The table below lists the Poisson's ratio and bulk modulus of 11 crystals of space group P-6m2, all calculated with MACE-MPA-0 in MACE 0.3.16.

| crystal | Poisson's ratio | bulk modulus (GPa) |
|---|---|---|
| NdMn6SiGe5 | 0.211 | 110.06 |
| LiInO2 | 0.348 | 118.00 |
| ScAlBi2O6 | 0.351 | 132.40 |
| GaFe2Si | 0.268 | 137.40 |
| ErCo4Si | 0.328 | 158.51 |
| HfTaAlC | 0.250 | 161.43 |
| Co2Cu | 0.315 | 168.55 |
| HfTaNi6 | 0.312 | 204.57 |
| CoRu2Mo | 0.335 | 286.34 |
| Ru6WMo | 0.285 | 323.30 |
| TaMoN2 | 0.329 | 380.08 |

ScAlBi2O6 tops the list for Poisson's ratio with 0.351, while NdMn6SiGe5 comes last with 0.211. Set side by side, the bulk moduli and Poisson's ratios in the table do not follow each other in any obvious way.

On average, the Poisson's ratio comes to 0.269 for the 3 crystals that contain silicon, and to 0.316 for the rest. In bulk modulus, ErCo4Si and HfTaAlC hardly differ (158.51 GPa and 161.43 GPa), yet the Poisson's ratio of ErCo4Si is 0.328 while that of HfTaAlC is 0.250.

Some of these crystals exist only on paper, and calculations of this kind cannot show which of them can be made.